# Computed density, shortest interatomic distance and volume per atom of crystals that contain vanadium

Below are density, shortest interatomic distance and volume per atom of 13 crystals that contain vanadium, calculated with PBEsol using the unnamed plane-wave code. Only the mean atomic mass is not calculated. It is fixed by the formula.

```
crystal    structure  density (g/cm³)  mean atomic mass (u)  shortest distance (Å)  volume per atom (Å³)
ZrV2     cubic Laves             6.71                  64.4                   2.57                  15.9
VI3         P6_3/mmc             4.41                 107.9                   2.74                  40.6
V2N            P-31m             6.31                  38.6                   1.97                  10.2
VO2           rutile             4.77                  27.6                   1.90                   9.6
SrVHO2        P4/mmm             5.30                  34.3                   1.82                  10.8
V3Ga           Pm-3n             7.02                  55.6                   2.36                  13.2
V2AlC       P6_3/mmc             5.01                  35.2                   2.00                  11.7
V3O5            C2/c             4.87                  29.1                   1.83                   9.9
VO2             C2/m             4.16                  27.6                   1.70                  11.0
VPt2            Immm            17.23                 147.0                   2.67                  14.2
AlV4C3      P6_3/mmc             5.42                  33.3                   1.98                  10.2
VCu3O4         I-42m             5.63                  38.2                   1.76                  11.3
Tl3VSe4        I-43m             7.24                 122.5                   2.27                  28.1
```

Shortest interatomic distance ranges from 1.70 Å for VO2 (C2/m) up to 2.74 Å for VI3. As a rule, the entries with a higher mean atomic mass are also those with a larger shortest interatomic distance. VCu3O4 and VO2 (rutile) go against this: VCu3O4 has the higher mean atomic mass of the two (38.2 u against 27.6 u), yet its shortest interatomic distance is smaller, 1.76 Å against 1.90 Å. Another case runs against the tendency. The mean atomic mass of V2N (38.6 u) is higher than that of V2AlC (35.2 u), whereas the shortest interatomic distance of V2N (1.97 Å) is smaller than the shortest interatomic distance of V2AlC (2.00 Å). Split by whether they contain oxygen, the crystals differ in mean shortest interatomic distance: 1.80 Å for those 5, 2.32 Å for the others.